Worked example: volume per atom and density for crystals of space group P6_3/mmc

The volume per atom and density of 7 crystals of space group P6_3/mmc are given below. These values come from calculations with PBE+D4 in the unnamed code. The mean atomic masses require no calculation. They are taken from the formulas.

```json
[
  {"crystal": "MoTe2", "volume per atom (Å³)": 24.3, "mean atomic mass (u)": 117.0, "density (g/cm³)": 8.00},
  {"crystal": "C", "volume per atom (Å³)": 5.6, "mean atomic mass (u)": 12.0, "density (g/cm³)": 3.54},
  {"crystal": "InSe", "volume per atom (Å³)": 29.6, "mean atomic mass (u)": 96.9, "density (g/cm³)": 5.44},
  {"crystal": "BN", "volume per atom (Å³)": 8.9, "mean atomic mass (u)": 12.4, "density (g/cm³)": 2.31},
  {"crystal": "WSe2", "volume per atom (Å³)": 20.3, "mean atomic mass (u)": 113.9, "density (g/cm³)": 9.34},
  {"crystal": "MoS2", "volume per atom (Å³)": 17.5, "mean atomic mass (u)": 53.4, "density (g/cm³)": 5.08},
  {"crystal": "WS2", "volume per atom (Å³)": 17.5, "mean atomic mass (u)": 82.7, "density (g/cm³)": 7.83}
]
```

A tendency appears when we sort by the density. As the density becomes higher, the mean atomic mass mostly becomes higher. An example against the trend is C compared with BN. With 3.54 g/cm³ against 2.31 g/cm³, C has the higher density. Its mean atomic mass, however, is lower: 12.0 u against 12.4 u. Here BN has heavier atoms than C. One might therefore expect BN to be denser. But its atoms occupy 8.9 Å³ each, against 5.6 Å³ for C. The extra volume more than offsets the extra mass. The highest density in the table belongs to WSe2, at 9.34 g/cm³. The lowest belongs to BN, at 2.31 g/cm³.